### Calculated effective electron mass, effective hole mass and minimum direct gap for crystals of three elements

14 crystals of three elements. Columns: effective electron mass, effective hole mass and minimum direct gap. Values calculated with PBE+D3(BJ), run in Quantum ESPRESSO. Geometry from a prior relaxation with PBEsol. Mean atomic mass: taken from the formula, not computed.

| crystal | electron mass (mₑ) | mean atomic mass (u) | hole mass (mₑ) | minimum direct gap (eV) |
|---|---|---|---|---|
| B2PN (P-4m2) | 0.27 | 17 | 0.268 | 0.43 |
| Al3As2P (P3m1) | 0.33 | 44 | 0.273 | 2.15 |
| Al2GaP3 (P3m1) | 0.34 | 36 | 0.291 | 2.10 |
| Al2InP3 (P3m1) | 0.35 | 44 | 0.306 | 1.91 |
| Al5GaN6 (P31m) | 0.29 | 24 | 0.641 | 3.77 |
| MgZn3O4 (Cm) | 0.22 | 36 | 0.664 | 1.37 |
| Mg3Zn2O5 (I4/mmm) | 0.28 | 28 | 0.855 | 3.19 |
| Na3BrCl2 (P-6m2) | 0.38 | 37 | 1.091 | 3.99 |
| Si3GeO8 (P2/m) | 0.47 | 24 | 1.272 | 3.92 |
| Si3GeO8 (C2/m) | 0.45 | 24 | 1.284 | 3.92 |
| GaInO3 (R3c) | 0.19 | 47 | 1.542 | 1.85 |
| K4HF3 (P4/mmm) | 0.65 | 27 | 1.550 | 4.37 |
| Al3InO6 (R3) | 0.36 | 29 | 2.129 | 3.81 |
| NaLi2F3 (Immm) | 0.72 | 16 | 2.316 | 7.66 |

The largest effective hole mass belongs to NaLi2F3 (2.316 mₑ) and the smallest to B2PN (0.268 mₑ). Where the minimum direct gap is larger, the effective hole mass is mostly larger too. Al5GaN6 vs GaInO3: the minimum direct gap of Al5GaN6 is larger (3.77 eV vs 1.85 eV), its effective hole mass smaller (0.641 mₑ vs 1.542 mₑ). Contrary to the trend. Al3As2P against MgZn3O4 is a further case. The minimum direct gap of Al3As2P is larger (2.15 eV against 1.37 eV), while its effective hole mass, at 0.273 mₑ, is smaller than the 0.664 mₑ found for MgZn3O4. Al5GaN6 and Al3InO6: nearly equal minimum direct gap (3.77 eV, 3.81 eV), clearly different effective hole mass (0.641 mₑ, 2.129 mₑ). The 4 crystals that contain phosphorus average 0.284 mₑ in effective hole mass. The others average 1.334 mₑ.